We calculated the change in volume per atom, maximum gap near the Fermi level and distance to the site's neighbours for 6 point defects in crystals that contain magnesium and collected the results in the table below. The method was r2SCAN, and the program was VASP 6.6.1.

```
crystal     crystal structure                      defect  change in volume (%)  max. gap near the Fermi level (eV)  mean distance to neighbours (Å)
MgZn2CdO4                 R3m  Sn-doped, cell of 32 atoms                 0.558                               0.955                             2.18
MgZnCd2Se4               Amm2  Na-doped, cell of 32 atoms                 1.132                               1.497                             2.72
Mg3ZnO4                    Cm                     12.5% F                 4.179                               2.317                             2.21
Mg2ZnO3                 P-3m1  Al-doped, cell of 24 atoms                 1.186                               3.787                             2.00
MgCN2                P6_3/mmc                     12.5% B                 0.291                               3.796                             1.32
Mg4ZnO5                  C2/m                      25% Li                -1.719                               4.590                             2.15
```

Next we compared the maximum gap near the Fermi level with the distance to the site's neighbours. Crystals with a larger maximum gap near the Fermi level mostly had a smaller distance to the site's neighbours, though not in every case. Not all crystals followed this. Compared with Sn-doped MgZn2CdO4, Na-doped MgZnCd2Se4 had a larger maximum gap near the Fermi level, 1.497 eV against 0.955 eV, and still a larger distance to the site's neighbours, 2.72 Å against 2.18 Å. A close look at Al-doped Mg2ZnO3 and MgCN2 with 12.5% B was useful. Their maximum gap near the Fermi level was almost equal, 3.787 eV and 3.796 eV, yet the distance to the site's neighbours was 2.00 Å for Al-doped Mg2ZnO3 and 1.32 Å for MgCN2 with 12.5% B. The largest maximum gap near the Fermi level in the table belonged to Mg4ZnO5 with 25% Li, with 4.590 eV, and the smallest to Sn-doped MgZn2CdO4, with 0.955 eV.